Each row of the table is one of 11 crystals that contain germanium. The columns give the minimum direct gap and mean nearest-neighbour distance. These are results of LDA calculations in SIESTA.

| crystal | structure | minimum direct gap (eV) | mean nearest-neighbour distance (Å) |
|---|---|---|---|
| MgCdGe2O6 | R3 | 2.56 | 1.930 |
| SiGeN2 | R3m | 2.14 | 1.811 |
| Zr2TiGeO8 | Cm | 3.48 | 1.886 |
| Si3Ge5 | R3m | 0.65 | 2.398 |
| GeS2 | P3_121 | 1.48 | 2.253 |
| Ge2TeS | R3m | 0.34 | 2.720 |
| Ge4Te2SeS | Pm | 0.42 | 2.580 |
| Hf2SiGeO8 | I-4 | 4.55 | 1.782 |
| SiGeO4 | Cmmm | 2.93 | 1.798 |
| Si2Ge3Sn | I-4m2 | 0.25 | 2.444 |
| Hf2SiGeO8 | I-4m2 | 4.75 | 1.753 |

Ge2TeS has the largest mean nearest-neighbour distance, with 2.720 Å. Hf2SiGeO8 (I-4m2) has the smallest, with 1.753 Å. Crystals with a larger minimum direct gap mostly have a smaller mean nearest-neighbour distance. An exception is MgCdGe2O6. Its minimum direct gap of 2.56 eV is larger than the 2.14 eV of SiGeN2. Its mean nearest-neighbour distance of 1.930 Å is larger than the 1.811 Å of SiGeN2.

Calculations of this kind do not show whether all of these crystals can be made. Some of them exist only on paper.